This table gives calculated formation energy, volume per atom and maximum atomic spin moment of 14 crystals of space group P4/mmm. The calculations were done with PBE+U in VASP. Unlike the other values, the mean atomic mass comes directly from the formula.

```
crystal     formation energy (eV/atom)  volume per atom (Å³)  max. spin moment of an atom (μB)  mean atomic mass (u)
BaLaNi2O5                        -2.30                 13.66                              1.64                  52.6
K2NbVO6                          -2.50                 12.47                              0.00                  31.8
Eu2In8Ir                         -0.34                 25.73                              6.73                 128.6
Ba4Hf3VO12                       -3.58                 14.30                              1.00                  66.4
Ca2CrMoO6                        -2.66                 12.11                              2.83                  32.4
Rb2BaV4O12                       -2.56                 20.26                              0.00                  37.1
Ba2LuCr3O8                       -2.80                 13.03                              2.85                  52.4
BaSr3V4O12                       -2.88                 12.17                              1.22                  39.8
YMn3Pb2O8                        -2.16                 12.95                              4.11                  56.9
Gd2In8Co                         -0.31                 23.86                              6.94                 117.5
BaEuZr2O6                        -3.69                 14.82                              6.74                  56.8
Cs2BaV4O12                       -2.58                 20.66                              0.00                  42.0
Ca2YFe3O8                        -2.56                 12.50                              4.17                  33.2
BaLuNi2O5                        -2.34                 12.52                              1.61                  56.6
```

At 25.73 Å³, the volume per atom of Eu2In8Ir is the largest in the table. At 12.11 Å³, that of Ca2CrMoO6 is the smallest. In general, the mean atomic mass increases with the volume per atom, though not in every case. Compare Rb2BaV4O12 and YMn3Pb2O8. With 20.26 Å³, the volume per atom of Rb2BaV4O12 is larger than the 12.95 Å³ of YMn3Pb2O8, yet its mean atomic mass, 37.1 u, is lower than 56.9 u.